Volume per atom and elastic constant C13 across crystals that contain cadmium

This screening covered 6 crystals that contain cadmium. Their volume per atom and elastic constant C13 were computed with PBEsol in VASP 6.6.1 and are collected in the table.

| crystal | structure | volume per atom (Å³) | C13 (GPa) |
|---|---|---|---|
| Ca3La3CdPb | R-3m | 31.272 | 17 |
| Mg3Cd3Te5Se | P3m1 | 32.714 | 28 |
| Mg2ZnCdTe4 | P-4m2 | 32.195 | 35 |
| ZnCdSeS | P3m1 | 23.486 | 42 |
| CdSnSe2 | R-3m | 24.396 | 50 |
| BeCd2Se3 | I-4m2 | 24.024 | 51 |

On the whole, the higher the elastic constant C13, the smaller the volume per atom. The rule does not hold for every pair. Although Mg3Cd3Te5Se has the higher elastic constant C13 (28 GPa, compared with 17 GPa for Ca3La3CdPb), its volume per atom of 32.714 Å³ is larger than the 31.272 Å³ of Ca3La3CdPb. The highest elastic constant C13 in the table, 51 GPa, is found for BeCd2Se3. At the other end, Ca3La3CdPb has the lowest elastic constant C13, 17 GPa.